**Computed volume per atom and formation energy of selected crystals of three elements**

For 17 crystals of three elements, the volume per atom and formation energy were calculated with GPAW at the PBEsol level and are given in the table. Values of the mean atomic mass follow from the composition and were not obtained from the calculations.

```json
[
  {"crystal": "MgHfO3 (Cmce)", "volume per atom (Å³)": 12.0, "formation energy (eV/atom)": -3.14, "mean atomic mass (u)": 50.16},
  {"crystal": "ScNbO4 (Pmn2_1)", "volume per atom (Å³)": 11.3, "formation energy (eV/atom)": -3.06, "mean atomic mass (u)": 33.64},
  {"crystal": "Ti3SnO8 (R-3)", "volume per atom (Å³)": 9.9, "formation energy (eV/atom)": -2.59, "mean atomic mass (u)": 32.53},
  {"crystal": "Li6WO6 (R-3)", "volume per atom (Å³)": 10.0, "formation energy (eV/atom)": -2.09, "mean atomic mass (u)": 24.73},
  {"crystal": "VInO4 (Cmcm)", "volume per atom (Å³)": 13.5, "formation energy (eV/atom)": -2.06, "mean atomic mass (u)": 38.29},
  {"crystal": "SnSiO4 (P321)", "volume per atom (Å³)": 19.7, "formation energy (eV/atom)": -2.02, "mean atomic mass (u)": 35.13},
  {"crystal": "Zr3CN2 (C2/m)", "volume per atom (Å³)": 12.1, "formation energy (eV/atom)": -1.66, "mean atomic mass (u)": 52.28},
  {"crystal": "Cs2NiO2 (I4/mmm)", "volume per atom (Å³)": 25.4, "formation energy (eV/atom)": -1.12, "mean atomic mass (u)": 71.30},
  {"crystal": "TiAuPd (Cmme)", "volume per atom (Å³)": 15.8, "formation energy (eV/atom)": -0.59, "mean atomic mass (u)": 117.09},
  {"crystal": "SiSeS (P1)", "volume per atom (Å³)": 23.6, "formation energy (eV/atom)": -0.53, "mean atomic mass (u)": 46.37},
  {"crystal": "NaInTe2 (R-3m)", "volume per atom (Å³)": 29.5, "formation energy (eV/atom)": -0.51, "mean atomic mass (u)": 98.25},
  {"crystal": "AuPd5Sn6 (P-3m1)", "volume per atom (Å³)": 20.1, "formation energy (eV/atom)": -0.50, "mean atomic mass (u)": 120.11},
  {"crystal": "MgAgAs (half-Heusler)", "volume per atom (Å³)": 19.8, "formation energy (eV/atom)": -0.23, "mean atomic mass (u)": 69.03},
  {"crystal": "Cu2AuSn (Ama2)", "volume per atom (Å³)": 15.8, "formation energy (eV/atom)": -0.04, "mean atomic mass (u)": 110.69},
  {"crystal": "FeCoNi2 (F-43m)", "volume per atom (Å³)": 10.8, "formation energy (eV/atom)": 0.05, "mean atomic mass (u)": 58.04},
  {"crystal": "Cd3SiS (P3m1)", "volume per atom (Å³)": 20.7, "formation energy (eV/atom)": 0.08, "mean atomic mass (u)": 79.47},
  {"crystal": "HfSiC2 (Pmm2)", "volume per atom (Å³)": 12.3, "formation energy (eV/atom)": 0.40, "mean atomic mass (u)": 57.65}
]
```

The mean atomic mass and the formation energy tend to increase together: crystals with a higher mean atomic mass mostly have a higher formation energy. TiAuPd has a higher mean atomic mass than HfSiC2 (117.09 u against 57.65 u), but its formation energy is lower (−0.59 eV/atom against 0.40 eV/atom).